## Germanium vacancies in crystals that contain germanium, calculated maximum shift of a host atom and outward shift of the neighbours

The table below lists the maximum shift of a host atom and outward shift of the neighbours of 13 germanium vacancies in crystals that contain germanium, calculated with Tersoff in LAMMPS.

```
crystal,crystal structure,defect,max. shift of a host atom (Å),mean outward shift of neighbours (Å)
Si3Ge,P3m1,"Ge vacancy (site 3 of 4), cell of 47 atoms",1.843,-0.585
Si4Ge,R3m,"Ge vacancy (site 1 of 2), cell of 29 atoms",0.625,-0.145
Ge,P6_3/mmc,"Ge vacancy (site 1 of 2), −3% biaxial strain in the (0001) plane, cell of 31 atoms",0.105,0.073
SiGe3,P3m1,"Ge vacancy (site 3 of 6), cell of 31 atoms",0.107,0.081
Si3Ge5,P3m1,"Ge vacancy (site 4 of 5), cell of 31 atoms",0.142,0.081
Si5Ge7,P3m1,"Ge vacancy (site 5 of 7), cell of 47 atoms",0.152,0.083
SiGe,P6_3/mmc,"Ge vacancy, cell of 31 atoms",0.137,0.136
Si5Ge3,Pm,"Ge vacancy (site 1 of 3), cell of 31 atoms",0.172,0.143
Si2Ge,Pm,"Ge vacancy (site 2 of 4), cell of 23 atoms",0.213,0.168
SiGe2,C2/m,"Ge vacancy (next to 2 Ge and 2 Si), +0.5% biaxial strain in the (001) plane, cell of 35 atoms",0.218,0.178
Si7Ge5,R3,"Ge vacancy (site 2 of 5), cell of 23 atoms",0.203,0.187
Si11Ge3,Cm,"Ge vacancy (site 3 of 3), cell of 55 atoms",0.232,0.204
Si3Ge2,Cm,"Ge vacancy (next to 4 Si), cell of 29 atoms",0.248,0.213
```

The maximum shift of a host atom ranges from 0.105 Å for the Ge vacancy in Ge to 1.843 Å for the Ge vacancy in Si3Ge. No clear tendency links the outward shift of the neighbours to the maximum shift of a host atom in this table.